### Calculated reflectance at 589 nm and onset of strong absorption of crystals of three elements

We calculated the reflectance at 589 nm and onset of strong absorption of 10 crystals of three elements using r2SCAN (shifted to the DD-RSH-CAM gap) as implemented in VASP, and the results are collected in the following table. The mean atomic mass is not a calculated result but follows directly from the chemical formula.

<table>
<tr><th>crystal</th><th>structure</th><th>mean atomic mass (u)</th><th>reflectance at 589 nm (%)</th><th>onset of absorption above 10 per μm (eV)</th></tr>
<tr><td>Li3BiO4</td><td>I-43m</td><td>37</td><td>10.1</td><td>4.39</td></tr>
<tr><td>Li3NbO4</td><td>I-43m</td><td>22</td><td>9.3</td><td>7.45</td></tr>
<tr><td>Ca2GeO4</td><td>I4/mmm</td><td>31</td><td>7.8</td><td>7.76</td></tr>
<tr><td>Sc3Ga5N8</td><td>I-4m2</td><td>37</td><td>16.7</td><td>4.71</td></tr>
<tr><td>Si2PN3</td><td>P2_1</td><td>22</td><td>19.9</td><td>3.95</td></tr>
<tr><td>Si5SnN8</td><td>Pm</td><td>27</td><td>10.3</td><td>6.49</td></tr>
<tr><td>Zr3HfO8</td><td>I-42m</td><td>48</td><td>12.3</td><td>7.00</td></tr>
<tr><td>Li3TaO4</td><td>I-43m</td><td>33</td><td>8.5</td><td>8.07</td></tr>
<tr><td>ZnSiN2</td><td>Pna2_1</td><td>30</td><td>11.9</td><td>6.76</td></tr>
<tr><td>Ge2PN3</td><td>P2_1</td><td>36</td><td>27.5</td><td>2.74</td></tr>
</table>

Of all entries, Li3TaO4 shows the highest onset of strong absorption, 8.07 eV, and Ge2PN3 the lowest, 2.74 eV. The reflectance at 589 nm tends to decrease as the onset of strong absorption increases, so that crystals whose onset of strong absorption is higher mostly show a lower reflectance at 589 nm. For Zr3HfO8 and Li3BiO4 the tendency does not hold. With 7.00 eV, the onset of strong absorption of Zr3HfO8 is higher than the 4.39 eV of Li3BiO4, yet its reflectance at 589 nm, 12.3 %, is higher than 10.1 %. The 5 crystals that contain oxygen have a mean onset of strong absorption of 6.93 eV, while the remaining ones average 4.93 eV.